### Computed Poisson's ratio, transverse speed of sound and formation energy for crystals that contain tellurium

For 18 crystals that contain tellurium I computed the Poisson's ratio, transverse speed of sound and formation energy with SevenNet-0. The calculations were carried out in SevenNet 0.13.0, and the table summarizes the results.

| crystal | structure | Poisson's ratio | transverse speed of sound (km/s) | formation energy (eV/atom) |
|---|---|---|---|---|
| Hg3TeS2 | P3m1 | 0.397 | 1.1 | -0.1267 |
| CuBiTe2 | P-4m2 | 0.446 | 0.8 | -0.1475 |
| MnSn3Te4 | Pm-3m | 0.277 | 1.6 | -0.1708 |
| AlAuTeSe | R3m | 0.398 | 1.3 | -0.3770 |
| ZnSnTeSe | R3m | 0.343 | 1.6 | -0.4526 |
| Li2HgSiTe4 | I-42m | 0.340 | 1.3 | -0.4609 |
| ZnCd4Te4Se | R3m | 0.369 | 1.4 | -0.5025 |
| MgGa2Te4 | I-4 | 0.298 | 1.5 | -0.5158 |
| ScBiSb2Te3Se3 | Pm | 0.299 | 1.0 | -0.5389 |
| Cd8Te4Se3S | P3m1 | 0.381 | 1.3 | -0.5405 |
| ZnCd2TeSeS | Pmm2 | 0.359 | 1.6 | -0.5828 |
| ZnCd3TeSe3 | R3m | 0.358 | 1.6 | -0.5979 |
| AlGa3Te2Se2S2 | P1 | 0.233 | 1.7 | -0.6394 |
| AlGaTeSeS | Cc | 0.227 | 1.8 | -0.7044 |
| CaMg2CdTe4 | Cm | 0.385 | 1.5 | -0.9174 |
| Na2YTe2F | Cmmm | 0.278 | 2.0 | -1.6807 |
| Na2PrTe2F | Cmmm | 0.278 | 2.0 | -1.6816 |
| Eu2TeSe | R-3m | 0.258 | 1.8 | -1.8689 |

Of the crystals in the table, CuBiTe2 has the highest Poisson's ratio, 0.446, and AlGaTeSeS has the lowest, 0.227. On the whole, the Poisson's ratio falls as the transverse speed of sound rises: where the transverse speed of sound is higher, the Poisson's ratio is mostly lower. This does not hold for CaMg2CdTe4 and ScBiSb2Te3Se3. Although CaMg2CdTe4 has the higher transverse speed of sound (1.5 km/s against 1.0 km/s), its Poisson's ratio (0.385) is higher than that of ScBiSb2Te3Se3 (0.299). The comparison of Na2YTe2F with AlGa3Te2Se2S2 runs against the tendency too: the transverse speed of sound is higher for Na2YTe2F (2.0 km/s) than for AlGa3Te2Se2S2 (1.7 km/s), but the Poisson's ratio of Na2YTe2F (0.278) is higher than the 0.233 I calculate for AlGa3Te2Se2S2. The mean Poisson's ratio is 0.253 among the 3 crystals that contain gallium and 0.344 among those that do not.